For 10 sheets that contain selenium, the table lists mean nearest-neighbour distance and energy above the bulk as calculated at the PET-OMat-S+D3(BJ) level in UPET 0.3.1.

| crystal | form | mean nearest-neighbour distance (Å) | energy above the bulk (J/m²) |
|---|---|---|---|
| Ga2InSe3 | 2 layers | 2.5200 | 0.311 |
| Sn3Se4S2 | single layer | 2.6533 | 0.344 |
| BiSbSe2I2 | single layer | 2.9136 | 0.351 |
| Bi2TeSeS | single layer | 2.9376 | 0.352 |
| Sn4Se7S | single layer | 2.6908 | 0.352 |
| Sn2Se3S | 3 layers | 2.6656 | 0.371 |
| GeSn2Se6 | single layer | 2.6489 | 0.373 |
| Pt2Sn2SeS7 | 2 layers | 2.4635 | 0.379 |
| InSb3Te3Se3 | single layer | 2.8462 | 0.403 |
| SnSb2Te2Se2 | 2 layers | 2.9265 | 0.472 |

In this set, knowing the mean nearest-neighbour distance of a crystal tells little about its energy above the bulk. I find a mean energy above the bulk of 0.409 J/m² for the 3 crystals that contain tellurium and of 0.354 J/m² for the remainder.